Calculated Poisson's ratio, elastic constant C11 and elastic constant C44 for crystals that contain mercury

Below are calculated Poisson's ratio, elastic constant C11 and elastic constant C44 for 7 crystals that contain mercury. Method: LDA, program: CP2K 2026.2. Mean atomic mass comes from the formula alone, not from the calculations.

```
crystal            Poisson's ratio  C11 (GPa)  mean atomic mass (u)  C44 (GPa)
ZnHgS2 (P6_3mc)              0.353         99                 82.52         22
ZnHgSeS (R3m)                0.354         93                 94.25         20
KHgSb (P6_3/mmc)             0.240         89                120.48         11
Cd3HgS4 (P-43m)              0.374         78                 83.26         26
HgZnTe2 (P3m1)               0.333         74                130.29         16
Cd2HgTe3 (P3m1)              0.355         69                134.70         13
CsHgSb (P6_3/mmc)            0.278         66                151.75         12
```

Crystals with a higher Poisson's ratio mostly have a higher elastic constant C44 as well, though not in every case. Cd2HgTe3 and ZnHgS2 go against this. Cd2HgTe3 has the higher Poisson's ratio of the two (0.355 against 0.353), yet its elastic constant C44 is lower: 13 GPa against 22 GPa. 3 of the crystals contain sulfur. Their elastic constant C44 averages 23 GPa, while the others come to 13 GPa. The highest elastic constant C44 belongs to Cd3HgS4 (26 GPa), the lowest to KHgSb (11 GPa). ZnHgSeS and Cd2HgTe3 are close in Poisson's ratio, 0.354 against 0.355. In elastic constant C44 they sit well apart, 20 GPa against 13 GPa.